## Computed Poisson's ratio and Young's modulus of crystals of space group P3m1

Listed are 8 crystals of space group P3m1 with their Poisson's ratio and Young's modulus, all calculated with PET-MAD-S 1.6+D3(BJ) as implemented in UPET.

\begin{tabular}{lrr}
\hline
crystal & Poisson's ratio & Young's modulus (GPa) \\
\hline
Al2PN & 0.29 & 162.71 \\
TiSn2Se2S4 & 0.25 & 58.74 \\
MgZnHgS3 & 0.36 & 54.28 \\
HfSn3SeS7 & 0.26 & 53.17 \\
HfPI & 0.20 & 53.08 \\
Mg2TeS & 0.33 & 47.95 \\
In4SeS3 & 0.28 & 42.14 \\
GaIn7TeSe7 & 0.27 & 39.12 \\
\hline
\end{tabular}

Sorting by Poisson's ratio does not bring the Young's moduli into any clear order. Among these crystals, the highest Poisson's ratio belongs to MgZnHgS3 and the lowest Poisson's ratio to HfPI.